### A table of maximum zone-centre phonon frequency without LO shift and formation energy for crystals of space group Cmmm that contain oxygen

The table below lists maximum zone-centre phonon frequency without LO shift and formation energy for 14 crystals of space group Cmmm that contain oxygen. All values were calculated with SevenNet-0 in SevenNet.

```
crystal	max. phonon at Γ, no LO shift (cm⁻¹)	formation energy (eV/atom)
GeSn3O8	728	-1.6595
ZrHfO4	728	-3.4518
Li3TaNb2O9	930	-2.4462
TiGe2SnO8	767	-1.9827
SiSn3O8	760	-1.8576
La4TeSO4	483	-3.0752
Na3TaNb2O9	883	-2.5054
HfGe2SnO8	779	-2.0854
TiCO4	1004	-1.0006
Ba3Zr2HfO9	736	-3.3204
ZrGe2SnO8	770	-2.0165
PtRhO4	684	-0.6238
Sr3Zr2TiO9	810	-3.2048
Zr2HfSn3O9	818	-2.3849
```

Here the maximum zone-centre phonon frequency without LO shift and the formation energy appear largely unrelated. Among these crystals, PtRhO4 has the highest formation energy (-0.6238 eV/atom) and ZrHfO4 the lowest (-3.4518 eV/atom). The mean formation energy comes to -2.8757 eV/atom across the 5 crystals that contain zirconium, and to -1.9152 eV/atom across the others.